## Computed net spin moments per atom for a set of crystals that contain sulfur

Calculations with r2SCAN in GPAW gave the net spin moments per atom of 12 crystals that contain sulfur, which the table reports. The crystal structures were relaxed beforehand with PBE+D3(BJ). The column of mean atomic mass is derived from the formula alone.

| crystal | structure | mean atomic mass (u) | net moment per atom (μB) |
|---|---|---|---|
| VBiS4 | P-6m2 | 64.7 | 0.170 |
| ReWSeS3 | P3m1 | 90.9 | 0.125 |
| Nb3MoSe4S4 | P3m1 | 68.2 | 0.000 |
| ReMoSeS3 | P3m1 | 76.2 | 0.124 |
| ReWSe2S2 | P-6m2 | 98.7 | 0.115 |
| Re2TeS3 | P3m1 | 99.4 | 0.104 |
| ReMoSe2S2 | P3m1 | 84.0 | 0.129 |
| VW3S8 | P-6m2 | 71.6 | 0.076 |
| TiReSeS3 | P3m1 | 68.2 | 0.133 |
| VAlSe2S2 | Pm | 50.0 | 0.084 |
| ReWTeS3 | P3m1 | 99.0 | 0.110 |
| NbVTeS3 | P3m1 | 61.3 | 0.048 |

VBiS4 shows the largest net spin moment per atom in the table, 0.170 μB. The smallest net spin moment per atom, 0.000 μB, belongs to Nb3MoSe4S4. The table shows no clear relation between the net spin moment per atom and the mean atomic mass. A mean net spin moment per atom of 0.120 μB is found for the 7 crystals that contain rhenium, compared with 0.076 μB for the rest.